# Computed ionisation energy and effective electron mass for single layers

Calculations with PBE+D3(BJ) in GPAW provided the ionisation energy and effective electron mass of the 9 single layers listed here. Structural relaxation was done separately, with PBE, before these calculations.

| crystal | ionisation energy (eV) | electron mass (mₑ) |
|---|---|---|
| BiSbS3 | 5.8 | 0.184 |
| Bi4Te3S3 | 5.6 | 0.130 |
| Bi2S3 | 6.4 | 0.152 |
| BiSbSe3 | 5.4 | 0.125 |
| Bi2Te3 | 5.4 | 0.092 |
| BiSbTe3 | 5.0 | 0.100 |
| Bi4TeS5 | 6.3 | 0.142 |
| Bi2Te2S | 5.7 | 0.109 |
| Sb2Te2Se | 5.0 | 0.099 |

The effective electron mass and the ionisation energy tend to rise together: a larger effective electron mass usually comes with a higher ionisation energy. BiSbTe3 and Bi2Te3 run against this tendency. The effective electron mass is 0.100 mₑ for BiSbTe3 and 0.092 mₑ for Bi2Te3, but the ionisation energy of BiSbTe3, 5.0 eV, is lower than that of Bi2Te3, 5.4 eV. The 5 crystals that contain sulfur have a mean ionisation energy of 6.0 eV. For the others, the mean is 5.2 eV.